Crystals of space group P3m1 that contain carbon: lattice parameters a

The table lists the lattice parameters a of 6 crystals of space group P3m1 that contain carbon, calculated with Tersoff in LAMMPS. Mean atomic masses are taken from the formula and were not calculated.

| crystal | a (Å) | mean atomic mass (u) |
|---|---|---|
| SiC2 | 2.9577 | 17.4 |
| Si7C5 | 3.1531 | 21.4 |
| Si2C | 3.2551 | 22.7 |
| Si5C3 | 3.2031 | 22.1 |
| Si7C | 3.6371 | 26.1 |
| SiC | 3.0554 | 20.0 |

Every crystal holds the same rank in lattice parameter a as in mean atomic mass. The largest lattice parameter a belongs to Si7C, the smallest to SiC2.